### Table of band gap and electron affinity for films that contain nitrogen

We calculated the band gap and electron affinity of 11 films that contain nitrogen with TPSS as implemented in VASP, and the values are collected in the table. All crystal structures had been relaxed with r2SCAN before these calculations.

| crystal | crystal structure | film | band gap (eV) | electron affinity (eV) |
|---|---|---|---|---|
| InN(110) | zinc blende | 16.1 Å | 0.26 | 4.8 |
| H4BrN(110) | P-43m | 8.4 Å | 3.98 | 1.6 |
| TaNO(001) | P2_1/c | 5.2 Å | 1.98 | 4.4 |
| Hf2N2O(101) | I4/mmm | 11.2 Å | 2.41 | 2.5 |
| Sc5InN6(100) | C2/m | 14.3 Å | 0.28 | 3.0 |
| AlBN2(11-20) | P3m1 | 5.7 Å | 2.57 | 2.5 |
| CaLiN(010) | Pnma | 3.6 Å | 0.33 | 2.0 |
| CsCSN(100) | Pnma | 8.2 Å | 4.38 | 1.1 |
| Ge3N4(0001) | P6_3/m | 7.7 Å | 0.97 | 5.0 |
| GaAlN2(100) | Pca2_1 | 13.6 Å | 2.27 | 3.3 |
| ScAlN2(11-20) | P3m1 | 10.0 Å | 2.30 | 1.8 |

The largest electron affinity in the set belonged to Ge3N4(0001), at 5.0 eV, while CsCSN(100) had the smallest electron affinity, at 1.1 eV. When the crystals were compared pairwise, the one with the larger band gap usually had the smaller electron affinity. Compared with CaLiN(010), GaAlN2(100) had a larger band gap (2.27 eV against 0.33 eV) but a larger electron affinity (3.3 eV against 2.0 eV), contrary to the trend.